### Calculated density and volume per atom of crystals that contain iridium

For 15 crystals that contain iridium, I ran BLYP calculations in SIESTA 5.4.2 and collected the density and volume per atom in the table below. Unlike the other columns, the mean atomic mass comes from the formula, not from the calculations.

```
crystal	structure	mean atomic mass (u)	density (g/cm³)	volume per atom (Å³)
TaIr3	Cu3Au type	189.4	20.0	15.7
HfIr	P4/mmm	185.4	16.9	18.2
HfIr	CsCl type	185.4	16.8	18.4
RhIr	P4/mmm	147.6	16.3	15.0
LuIr	CsCl type	183.6	15.5	19.7
VIr	P4/mmm	121.6	14.0	14.4
ZrIr	CsCl type	141.7	12.5	18.8
YIr	CsCl type	140.6	11.1	21.0
IrO2	rutile	74.7	11.0	11.3
La3Ir2	R-3	160.2	9.4	28.2
TiAlCuIr	F-43m	82.7	9.3	14.8
MgZrInIr	F-43m	105.6	9.2	19.1
MgZrAlIr	F-43m	83.7	8.0	17.5
IrRu3O8	C2/m	52.0	7.8	11.1
CoNiIrSi6	I4mm	53.2	6.0	14.8
```

Of all entries, TaIr3 has the highest density (20.0 g/cm³), while the density of CoNiIrSi6 is lowest (6.0 g/cm³). There is a tendency for the mean atomic mass to be higher where the density is higher. VIr and La3Ir2 go against this: the density of VIr is higher (14.0 g/cm³ against 9.4 g/cm³), yet its mean atomic mass is lower (121.6 u against 160.2 u). Comparing La3Ir2 with VIr, the mean atomic mass favours La3Ir2, yet VIr is denser. The atoms of La3Ir2 occupy 28.2 Å³ each, against 14.4 Å³ in VIr, and since density is mass per atom over volume per atom, this accounts for the result. YIr and IrO2 have nearly the same density (11.1 g/cm³ and 11.0 g/cm³), but clearly different mean atomic masses: 140.6 u and 74.7 u.